Below are 11 films with (10-10) faces that contain phosphorus with their surface energy, mean nearest-neighbour distance and work function. I computed every value in VASP 6.6.1 at the PBEsol level.

<table>
<tr><th>crystal</th><th>crystal structure</th><th>film</th><th>surface energy (J/m²)</th><th>mean nearest-neighbour distance (Å)</th><th>work function (eV)</th></tr>
<tr><td>Ca3Ag3AsP2(10-10)</td><td>P-62m</td><td>6.0 Å</td><td>1.12</td><td>2.6498</td><td>2.804</td></tr>
<tr><td>ZrRuP(10-10)</td><td>P-62m</td><td>16.7 Å</td><td>2.59</td><td>2.5108</td><td>3.562</td></tr>
<tr><td>ZrMoP(10-10)</td><td>P-62m</td><td>17.9 Å</td><td>2.48</td><td>2.5542</td><td>3.791</td></tr>
<tr><td>HfMoP(10-10)</td><td>P-62m</td><td>11.9 Å</td><td>2.54</td><td>2.5351</td><td>3.980</td></tr>
<tr><td>Al2PN(10-10)</td><td>R-3m</td><td>4.5 Å</td><td>1.08</td><td>2.0555</td><td>4.418</td></tr>
<tr><td>AlIn2P3(10-10)</td><td>P-3m1</td><td>9.8 Å</td><td>0.75</td><td>2.5057</td><td>4.518</td></tr>
<tr><td>MoP(10-10)</td><td>NiAs type</td><td>5.5 Å</td><td>1.80</td><td>2.3956</td><td>4.812</td></tr>
<tr><td>Ni3Mo2P(10-10)</td><td>P6_3/mmc</td><td>8.1 Å</td><td>2.86</td><td>2.3724</td><td>4.819</td></tr>
<tr><td>WP(10-10)</td><td>wurtzite</td><td>10.4 Å</td><td>-0.12</td><td>2.3750</td><td>4.824</td></tr>
<tr><td>VP(10-10)</td><td>NiAs type</td><td>8.0 Å</td><td>1.91</td><td>2.3210</td><td>4.835</td></tr>
<tr><td>Ni2P(10-10)</td><td>P-62m</td><td>5.0 Å</td><td>1.60</td><td>2.2141</td><td>4.982</td></tr>
</table>

As a rule, the work function is smaller where the mean nearest-neighbour distance is larger, though not in every case. Against this tendency, the work function of WP(10-10) (4.824 eV) is larger than that of Al2PN(10-10) (4.418 eV), although WP(10-10) has a larger mean nearest-neighbour distance (2.3750 Å against 2.0555 Å). In this table Ca3Ag3AsP2(10-10) reaches the largest mean nearest-neighbour distance, 2.6498 Å, while Al2PN(10-10) has the smallest mean nearest-neighbour distance, 2.0555 Å. With mean nearest-neighbour distance values of 2.5108 Å and 2.5057 Å, ZrRuP(10-10) and AlIn2P3(10-10) are almost alike in this respect. Their work function values, 3.562 eV and 4.518 eV, are not.